The surface energy and mean nearest-neighbour distance of 14 films that contain indium are listed in the table below. All values were calculated with PET-OMat-S in UPET.

```
crystal            crystal structure    film  surface energy (J/m²)  mean nearest-neighbour distance (Å)
Sc3InN4(010)                  P2_1/m   4.9 Å                  2.414                               2.1090
GaInN2(010)                       Cm   5.0 Å                  1.396                               1.9648
GaIn2N3(11-20)                  P3m1   6.8 Å                  1.238                               2.0143
Y2ScInN4(100)                 I4/mmm  11.9 Å                  0.841                               2.2871
In2Ge2O7(110)                   C2/m  16.0 Å                  0.801                               1.8428
YInN2(110)                    P4/mmm   4.8 Å                  0.735                               2.2932
AlGaInP3(11-20)                 P3m1   8.0 Å                  0.670                               2.3866
In2Ni(101)                    I4/mcm   8.4 Å                  0.645                               2.6339
AlIn2AsP2(100)                  Imm2   8.3 Å                  0.615                               2.4508
Al2InSb3(100)                  I-4m2   8.9 Å                  0.466                               2.7222
InAs(110)                zinc blende   4.4 Å                  0.374                               2.6242
InAu2BiSb2(11-20)                R3m   7.0 Å                  0.343                               2.7692
In2WMoAs2(100)                  C2/m   9.3 Å                  0.240                               2.7168
GaInSe3(11-20)                   R3c  13.6 Å                 -0.227                               2.4593
```

An inverse relation between mean nearest-neighbour distance and surface energy is seen: the crystals with a larger mean nearest-neighbour distance mostly show a lower surface energy. Counter to the trend, Al2InSb3(100) shows a surface energy of 0.466 J/m², which is higher than the -0.227 J/m² found for GaInSe3(11-20), even though Al2InSb3(100) has the larger mean nearest-neighbour distance (2.7222 Å against 2.4593 Å). The highest surface energy in the table is found for Sc3InN4(010) (2.414 J/m²), and the lowest surface energy for GaInSe3(11-20) (-0.227 J/m²).